Values: density and lattice parameter a of 9 crystals of space group Pm-3n, obtained from PET-OMAD-S calculations run in UPET.

| crystal | density (g/cm³) | a (Å) |
|---|---|---|
| Nb3Ge | 8.759 | 5.107 |
| V3Sn | 7.676 | 4.898 |
| Cr3Ge | 8.182 | 4.527 |
| V3Ge | 7.200 | 4.702 |
| V3Si | 6.000 | 4.644 |
| Zr3Au | 9.680 | 5.445 |
| AlW3 | 15.783 | 4.956 |
| V3Pb | 9.804 | 4.959 |
| Ta3Pt | 18.153 | 5.130 |

Of all entries, Ta3Pt has the highest density, at 18.153 g/cm³, while V3Si has the lowest, at 6.000 g/cm³. In most pairs of crystals, the one with the larger lattice parameter a also has the higher density. Nb3Ge goes against this: its lattice parameter a is larger than that of AlW3 (5.107 Å against 4.956 Å), yet its density is lower (8.759 g/cm³ against 15.783 g/cm³). With lattice parameter a 5.107 Å for Nb3Ge and 5.130 Å for Ta3Pt, the two are close, yet their densities differ clearly: 8.759 g/cm³ against 18.153 g/cm³.